Below are 8 crystals with the wurtzite structure with their lattice parameter c and density. The values come from calculations with PET-OMAD-S, run in UPET.

```
crystal,c (Å),density (g/cm³)
WC,5.900,13.025
CuH,4.593,6.966
CdO,5.671,6.590
CuSe,6.405,6.021
GeSn,7.110,5.574
InAs,7.067,5.572
CuBr,6.498,5.463
SiSn,6.961,4.534
```

Crystals with a larger lattice parameter c mostly have a lower density. Compare GeSn and CuBr. GeSn has a larger lattice parameter c, 7.110 Å against 6.498 Å. Yet its density is higher, 5.574 g/cm³ against 5.463 g/cm³. The density is highest for WC (13.025 g/cm³) and lowest for SiSn (4.534 g/cm³).